### Calculated density of states near the Fermi level and defect formation energy of point defects in crystals that contain carbon

Here we collect calculated values of the density of states near the Fermi level and defect formation energy for 13 point defects in crystals that contain carbon. Every value comes from PBE calculations run in GPAW.

```
crystal     crystal structure                                               defect  DOS within 0.4 eV of the Fermi level (states/eV per atom)  defect formation energy (eV)
TaNbC                    P3m1                         Nb vacancy, cell of 26 atoms                                                       0.45                           4.8
NbC               zinc blende                     C interstitial, cell of 33 atoms                                                       0.44                           1.7
ZrTa4C5                  R-3m           Ta vacancy (site 2 of 2), cell of 29 atoms                                                       0.28                           5.6
ScNbInC                P6_3mc                  Nb-on-In antisite, cell of 32 atoms                                                       0.53                           1.9
Ge5C                    P-62m     C-on-Ge antisite (next to 1 C), cell of 36 atoms                                                       0.11                           2.8
TiTaNb2C4                P2/m                  Nb-on-Ta antisite, cell of 32 atoms                                                       0.34                           0.1
TaSi3Ge2C2                 Pm                    Cu interstitial, cell of 33 atoms                                                       0.24                           0.2
ZrHf3C4                  R-3m  C vacancy (next to 3 Hf and 3 Zr), cell of 31 atoms                                                       0.19                           1.4
TaSi5C6                  P3m1                  Si-on-Ta antisite, cell of 48 atoms                                                       0.12                          -0.5
TaC                 rock salt                     H interstitial, cell of 33 atoms                                                       0.29                           2.0
TiAlWC                    R3m                         Ti vacancy, cell of 27 atoms                                                       0.46                           3.0
Ti2SnC               P6_3/mmc                     H interstitial, cell of 33 atoms                                                       0.47                           0.7
Ge3C                     P3m1     C-on-Ge antisite (next to 3 C), cell of 36 atoms                                                       0.27                           4.7
```

Knowing the defect formation energy of a crystal here tells us little about its density of states near the Fermi level. The density of states near the Fermi level ranges from 0.11 states/eV per atom for the C-on-Ge antisite in Ge5C up to 0.53 states/eV per atom for the Nb-on-In antisite in ScNbInC. Of the crystals in the table, 4 contain niobium. Their density of states near the Fermi level averages 0.44 states/eV per atom, against 0.27 states/eV per atom for the others.

Defect energies are for neutral defects, with atoms exchanged with the pure elements.